## Crystals that contain phosphorus and their formation energy and shear modulus

This table covers formation energy and shear modulus for 10 crystals that contain phosphorus. The numbers come from calculations. They were run in UPET with PET-OMat-S.

```
crystal            formation energy (eV/atom)  shear modulus (GPa)
HgPSe2 (R-3m)                          0.0780                 13.6
Al5GaAs5P (Pm)                        -0.4765                 40.4
Nb2W2As3P5 (Cm)                       -0.3977                 94.7
GaIn4P5 (Imm2)                        -0.2596                 33.6
Al3P2N (Cmc2_1)                       -0.8001                 58.7
Mn2P (I4/mcm)                         -0.3428                 72.6
Sr2AgAuP2 (P-6m2)                     -0.8419                 34.5
AlInB4P3N3 (Cm)                       -0.2296                 93.6
AlGa5As3P3 (Cm)                       -0.3927                 42.9
PtP2 (C2/c)                           -0.5866                 66.4
```

Sort the crystals by shear modulus. The formation energy then shows no clear order. Among these crystals, HgPSe2 has the highest formation energy. Sr2AgAuP2 has the lowest one.